# Bulk modulus, mean nearest-neighbour distance and shear modulus of crystals that contain gallium

So what's in the table: 6 crystals that contain gallium, with bulk modulus, mean nearest-neighbour distance and shear modulus for each, worked out using LDA in VASP.

```
crystal               bulk modulus (GPa)  mean nearest-neighbour distance (Å)  shear modulus (GPa)
Sc3Ga2N5 (C2/m)                   226.48                               2.0971                135.9
Y3GaN4 (R-3m)                     187.75                               2.3193                 78.3
Ga3AsP2 (P3m1)                     84.59                               2.3491                 52.3
GaInP2 (P-4m2)                     79.16                               2.3983                 42.4
Al3GaSbAs3 (Cm)                    69.61                               2.4581                 38.5
Ga2Au (antifluorite)               96.48                               2.6103                 19.7
```

Ga2Au has the largest mean nearest-neighbour distance here, 2.6103 Å. At the other end is Sc3Ga2N5, with 2.0971 Å. The shear modulus ranking runs exactly opposite to the mean nearest-neighbour distance ranking, crystal for crystal.